## Band gap, lattice parameter a, formation energy and density of states near the Fermi level of crystals of space group I-42m that contain oxygen

For 6 crystals of space group I-42m that contain oxygen, the band gap, lattice parameter a, formation energy and density of states near the Fermi level given below were obtained from LDA calculations performed in VASP 6.6.1.

| crystal | band gap (eV) | a (Å) | formation energy (eV/atom) | DOS within 0.2 eV of the Fermi level (states/eV per atom) |
|---|---|---|---|---|
| Cu2SiO4 | 0.00 | 5.08 | -1.685 | 0.5 |
| Co2SiO4 | 0.00 | 4.53 | -1.691 | 0.6 |
| Fe2SiO4 | 0.00 | 5.19 | -1.821 | 0.7 |
| CaRu2PbO6 | 0.00 | 5.48 | -1.756 | 0.8 |
| BaCaRu2O6 | 0.00 | 5.52 | -2.182 | 0.8 |
| SrCaRu2O6 | 0.00 | 5.45 | -2.206 | 0.8 |

- The lattice parameter a of BaCaRu2O6, 5.52 Å, is the largest lattice parameter a in the set. At the other end lies Co2SiO4, with 4.53 Å.
- For the majority of entries, a higher density of states near the Fermi level is accompanied by a larger lattice parameter a.
- Comparing Co2SiO4 with Cu2SiO4 gives a counterexample. The density of states near the Fermi level of Co2SiO4 (0.6 states/eV per atom) exceeds that of Cu2SiO4 (0.5 states/eV per atom), while the lattice parameter a of Co2SiO4 (4.53 Å) is smaller than that of Cu2SiO4 (5.08 Å).
- Averaged over the 3 crystals that contain calcium, the lattice parameter a is 5.48 Å. For the remaining crystals, the mean is 4.93 Å.